For 11 crystals that contain selenium, Poisson's ratio, elastic constant C11 and Young's modulus were calculated with PBEsol+D3 in SIESTA and are tabulated below.

| crystal | Poisson's ratio | C11 (GPa) | Young's modulus (GPa) |
|---|---|---|---|
| As2Te2Se (R-3m) | 0.2447 | 114 | 83.26 |
| P2Te2Se (R-3m) | 0.2326 | 130 | 83.19 |
| GaTlSe2 (I4/mcm) | 0.2752 | 56 | 50.70 |
| AlTlSe2 (I4/mcm) | 0.2752 | 56 | 50.03 |
| In2SeS (P6_3mc) | 0.2901 | 72 | 46.60 |
| MgZnSe2 (P3m1) | 0.3907 | 84 | 41.46 |
| In2TeSe (P6_3mc) | 0.2927 | 60 | 39.74 |
| Mg4TeSe3 (P-43m) | 0.3673 | 60 | 39.05 |
| Cd4TeSe3 (P-43m) | 0.3901 | 68 | 38.16 |
| Cd2HgTe2Se (I-4m2) | 0.3855 | 72 | 35.13 |
| Mg2HgTe2Se (I-4m2) | 0.3864 | 66 | 29.23 |

A higher Poisson's ratio mostly goes with a lower Young's modulus. Compared with Cd2HgTe2Se, MgZnSe2 has a higher Poisson's ratio (0.3907, 0.3855) and still a higher Young's modulus (41.46 GPa, 35.13 GPa). MgZnSe2 shows the highest Poisson's ratio here (0.3907), while P2Te2Se shows the lowest (0.2326). Averaged over the 3 crystals that contain magnesium, the Poisson's ratio is 0.3815. For the rest it is 0.2983.